# Results for films that contain silicon: work function and density of states near the Fermi level

The following table holds calculated work function and density of states near the Fermi level for 9 films that contain silicon. The calculations used PBE and were run in VASP. Relaxation of the crystal structures had been done with PBEsol before the present calculations.

| crystal | crystal structure | film | work function (eV) | DOS within 0.2 eV of the Fermi level (states/eV per atom) |
|---|---|---|---|---|
| CoNiSiGe(010) | Pmn2_1 | 5.3 Å | 4.707 | 1.04 |
| MoSiGe(110) | I4mm | 4.6 Å | 4.210 | 0.73 |
| ZrSiGe(001) | C2/c | 6.8 Å | 3.567 | 0.72 |
| CaMgSi(11-20) | – | 9 Å, Mg at the surface | 3.803 | 0.61 |
| SiGe2Pb(11-20) | R3m | 6.2 Å | 4.618 | 0.55 |
| TiPdSi2(100) | P2_1/m | 9.7 Å | 4.513 | 0.51 |
| HfTa2Si6(001) | C222 | 19.9 Å | 4.149 | 0.39 |
| SrAl2Si2(11-20) | P-3m1 | 6.3 Å | 3.797 | 0.26 |
| Si2GeC(100) | P-4m2 | 15.6 Å | 4.300 | 0.11 |

The density of states near the Fermi level ranges from 0.11 states/eV per atom for Si2GeC(100) to 1.04 states/eV per atom for CoNiSiGe(010). The work function does not follow the density of states near the Fermi level in any recognisable way within this table.